**Calculated band gaps, crystals of two elements**

Calculations with DD-r2SCANH in the unnamed code gave the band gaps of 9 crystals of two elements, which are listed in the table. The crystal structures had been relaxed with HSE06+D3 before these calculations. The mean atomic mass in the table was not a result of the calculations but followed from the formula.

```
crystal	structure	band gap (eV)	mean atomic mass (u)
CS2	P4_2/mnm	5.70	25.38
CO2	Pnma	12.05	14.67
ZrS2	CdI2 type	2.00	51.78
CO2	Cmce	12.01	14.67
C11F7	C2/m	4.24	14.73
CO2	P4_2/mnm	11.94	14.67
CO2	rutile	11.94	14.67
PtS2	CdI2 type	1.18	86.40
ZrSe2	CdI2 type	1.09	83.06
```

Where the band gap was larger, the mean atomic mass was mostly lower. Not every pair followed it. CS2 had a larger band gap than C11F7 (5.70 eV against 4.24 eV), but a mean atomic mass of 25.38 u, which was higher than the 14.73 u of C11F7.